On the density and volume per atom of crystals of space group C2/m

For 20 crystals of space group C2/m, the density and volume per atom were calculated with MEAM using LAMMPS, and the results are given in the following table.

```
crystal     density (g/cm³)  volume per atom (Å³)
MgAl4                   2.5                 17.78
MnFe3Ni8                8.4                 11.35
MnCoNi6                 8.7                 11.15
FeCoNi                  8.5                 11.32
FeCo                    8.4                 11.40
FeNi4                   8.6                 11.19
MnFe2CoNi8              8.5                 11.26
AlNi5                   7.9                 11.27
MnFeCo2Ni4              8.5                 11.26
Co2Cu                   8.7                 11.48
Cu2Pt                  13.7                 13.02
Fe2Co4Ni                8.5                 11.33
NiCu6                   8.9                 11.66
Ni3Pd2                 10.2                 12.68
Fe5Ni                   8.0                 11.70
Co5Pd3                 10.0                 12.74
Fe6Co                   8.0                 11.65
MnFeNi2                 8.2                 11.56
Co4Pd3                 10.3                 12.78
Co7Cu                   8.8                 11.23
```

Across these crystals, the density varied without any evident pattern with respect to the volume per atom. The densities reported here were the mean atomic mass divided by the volume per atom, taken in u and Å³ respectively and multiplied by 1.6605 to give g/cm³.

A mean density of 10.2 g/cm³ was found for the 3 crystals that contain palladium, against 8.4 g/cm³ for the rest. Of the crystals in the table, Cu2Pt had the highest density, at 13.7 g/cm³, and MgAl4 the lowest, at 2.5 g/cm³.